**Computed minimum direct gaps across crystals that contain gallium**

For 20 crystals that contain gallium, the minimum direct gaps were calculated with PBEsol0 using VASP, and the results are collected in the following table. The crystal structures had been relaxed beforehand with PBEsol. Derived from the formula alone, the mean atomic mass is not a calculated result.

| crystal | mean atomic mass (u) | minimum direct gap (eV) |
|---|---|---|
| Ga3Sb2As (I-4m2) | 87.94 | 1.251 |
| GaN (wurtzite) | 41.87 | 3.915 |
| Sc2GaInO6 (P-6m2) | 37.04 | 4.877 |
| LiGaW2O8 (P2/c) | 47.69 | 5.442 |
| Ga3SbAsP (Imm2) | 72.80 | 1.736 |
| GaCuW2O8 (P2) | 52.41 | 2.134 |
| Ga4InP5 (I-4) | 54.86 | 3.102 |
| GaAs (wurtzite) | 72.32 | 1.968 |
| AlGaP2O8 (C2) | 23.89 | 7.604 |
| ScGaAsP (R3m) | 55.14 | 2.561 |
| Ga4InAs5 (I-4) | 76.83 | 1.686 |
| Sc2GaN3 (I4/mmm) | 33.61 | 2.216 |
| ScAl2GaN4 (P-42m) | 28.08 | 5.429 |
| Al3GaSb4 (P-43m) | 79.71 | 2.086 |
| Ga7As2P3N2 (Cm) | 54.20 | 1.930 |
| ScGaO3 (R32) | 32.54 | 6.386 |
| Y2GaN3 (I4/mmm) | 48.26 | 2.469 |
| GaInBi2O6 (P-6m2) | 69.85 | 3.710 |
| ScGa2InO6 (R3) | 39.52 | 5.332 |
| ScGaInN3 (P3m1) | 45.25 | 3.685 |

Among these crystals, the largest minimum direct gap belongs to AlGaP2O8 (7.604 eV) and the smallest minimum direct gap to Ga3Sb2As (1.251 eV). A tendency can be seen for the minimum direct gap to be smaller in crystals whose mean atomic mass is higher.

For LiGaW2O8 and Sc2GaN3 the tendency does not hold. With 47.69 u, the mean atomic mass of LiGaW2O8 is higher than the 33.61 u of Sc2GaN3, yet its minimum direct gap, 5.442 eV, is larger than 2.216 eV. For LiGaW2O8, the mean atomic mass is 47.69 u and the minimum direct gap is 5.442 eV. For Y2GaN3, the mean atomic mass is nearly the same at 48.26 u, while the minimum direct gap is clearly different at 2.469 eV.